## Films with (001) faces: work function, density of states near the Fermi level and net spin moment per atom

Below you will find 7 films with (001) faces, each with its work function, density of states near the Fermi level and net spin moment per atom. These numbers were calculated, not measured: the method is PBE, and the program is VASP.

```
crystal        crystal structure                     film  work function (eV)  DOS within 0.2 eV of the Fermi level (states/eV per atom)  net moment per atom (μB)
MnO(001)                       –  11 Å, Mn at the surface                3.12                                                       0.34                      2.43
MnS(001)               rock salt                   10.2 Å                4.20                                                       0.41                      2.35
FeNi(001)                      –   9 Å, Fe at the surface                4.26                                                       1.01                      1.73
Fe2Ni2Pd(001)                  –  13 Å, Pd at the surface                4.49                                                       0.93                      1.46
Al2CoNi(001)                Cmcm                    4.1 Å                4.71                                                       0.79                      0.00
Ni3Pd2(001)                 C2/m                    5.5 Å                4.74                                                       1.40                      0.60
Co2Ir(001)                  C2/c                    8.3 Å                5.15                                                       1.51                      1.27
```

Of all the crystals in the table, Co2Ir(001) has the highest density of states near the Fermi level, 1.51 states/eV per atom, and MnO(001) has the lowest, 0.34 states/eV per atom. Crystals with a higher density of states near the Fermi level mostly have a larger work function as well. The trend is not followed by FeNi(001) and Al2CoNi(001). The density of states near the Fermi level of FeNi(001) is higher (1.01 states/eV per atom, against 0.79 states/eV per atom for Al2CoNi(001)), while the work function of FeNi(001), at 4.26 eV, is smaller than the 4.71 eV of Al2CoNi(001).